## Calculated elastic constant C33, elastic constant C12 and mean nearest-neighbour distance of crystals that contain selenium

For 8 crystals that contain selenium, the table gives the elastic constant C33, elastic constant C12 and mean nearest-neighbour distance as calculated with PET-MAD-S 1.6. The calculations were run in UPET 0.3.1.

| crystal | C33 (GPa) | C12 (GPa) | mean nearest-neighbour distance (Å) |
|---|---|---|---|
| Al2GaInSe6 (R3) | 124.8 | 61.67 | 2.555 |
| NaNbSeS (P-6m2) | 122.7 | 51.26 | 2.628 |
| Zn5Te2Se2S (R3m) | 108.5 | 36.81 | 2.456 |
| Y2GaInSe6 (P-3m1) | 82.8 | 65.33 | 2.765 |
| MgCdHgSe3 (P3m1) | 76.2 | 37.87 | 2.622 |
| Ge2SnTe2Se (P-3m1) | 69.7 | 21.39 | 2.959 |
| Pb3TeSeS (P3m1) | 64.8 | 26.60 | 3.082 |
| Rb5AuSe3 (P-62m) | 18.9 | 19.50 | 3.061 |

As a general tendency, the elastic constant C33 and the mean nearest-neighbour distance move in opposite directions: crystals whose elastic constant C33 is higher usually have a smaller mean nearest-neighbour distance. This does not hold for Al2GaInSe6 and Zn5Te2Se2S. Although Al2GaInSe6 has the higher elastic constant C33 of the two (124.8 GPa against 108.5 GPa), its mean nearest-neighbour distance is larger, at 2.555 Å against 2.456 Å. The two ends of the mean nearest-neighbour distance column are Pb3TeSeS, whose value of 3.082 Å is the largest, and Zn5Te2Se2S, whose value of 2.456 Å is the smallest. The calculations describe the crystals as given, but they do not establish that all of them can be made. Some have so far existed only on paper.